For this table I ran VASP with PBE on 8 crystals of space group Fddd that contain arsenic and took their lattice parameter a, lattice parameter b and maximum atomic spin moment from the output.

```
crystal   a (Å)  b (Å)  max. spin moment of an atom (μB)
LaCo2As4   5.60   9.51                              0.51
SrFe2As4   5.71   9.63                              0.00
BaMn2As4   5.81   9.91                              1.62
BaNi2As4   5.72  10.31                              0.00
SrCo2As4   5.68   9.70                              0.46
BaCo2As4   5.75   9.94                              0.50
MnSnAs     5.03   9.41                              2.65
BaFe2As4   5.79   9.86                              0.92
```

Where the lattice parameter a is larger, the lattice parameter b is mostly larger as well. An exception I noticed is BaMn2As4: its lattice parameter a of 5.81 Å is above the 5.72 Å of BaNi2As4, but its lattice parameter b, 9.91 Å, is smaller than the 10.31 Å I get for BaNi2As4.